### Band gap and effective hole mass of crystals that contain strontium

This table gives calculated band gap and effective hole mass for 7 crystals that contain strontium. The calculations used PBEsol and were run in CP2K. The mean atomic mass is not a calculated result. It follows from the formula. Some of these crystals exist only on paper. Whether the others can all be made is not something these calculations show.

```
crystal        structure  mean atomic mass (u)  band gap (eV)  hole mass (mₑ)
Sr4Hf3O10         I4/mmm                  61.5            3.7            1.27
BaSr2CaZr4O12       Imm2                  45.5            3.4            1.72
SrGeCO              P3m1                  47.1            0.8            1.74
BaSrHf2O6            R3m                  67.8            3.6            1.12
BaSrAs4O12          P2/m                  39.8            3.3            2.32
Ba3SrTaNbO9         P3m1                  61.2            3.0            1.61
SrCaC2O6             R-3                  24.8            4.9            2.47
```

By effective hole mass, SrCaC2O6 comes out on top with 2.47 mₑ and BaSrHf2O6 at the bottom with 1.12 mₑ. Crystals with a higher mean atomic mass tend to have a smaller effective hole mass. SrGeCO and BaSr2CaZr4O12 go against this. SrGeCO has the higher mean atomic mass (47.1 u against 45.5 u), yet its effective hole mass is larger (1.74 mₑ against 1.72 mₑ).